## Computed band gaps for crystals that contain magnesium

In Quantum ESPRESSO, with LDA+U, the band gaps were calculated for 7 crystals that contain magnesium, and the table reports the results. Relaxation of the crystal structures had been done beforehand with PBEsol. Unlike the other columns, the mean atomic mass comes from the formula rather than from the calculations.

```
crystal     structure  band gap (eV)  mean atomic mass (u)
MgVO2            C2/m           2.14                 26.81
MgZnO2           P3m1           2.04                 30.42
MgZnO2           Fmm2           2.04                 30.42
Mg4CdSe3S2      I-4m2           1.85                 51.07
MgVSe2           C2/m           1.15                 58.30
MgMnTe2          P3m1           1.33                 83.61
MgCdTe2          P3m1           1.17                 97.98
```

Crystals with a larger band gap mostly have a lower mean atomic mass. Compare MgMnTe2 and MgVSe2. Although the band gap of MgMnTe2 is larger (1.33 eV against 1.15 eV), its mean atomic mass (83.61 u) is higher than the 58.30 u of MgVSe2. Although the band gap of MgVSe2 (1.15 eV) is close to that of MgCdTe2 (1.17 eV), the mean atomic masses are clearly apart, 58.30 u and 97.98 u.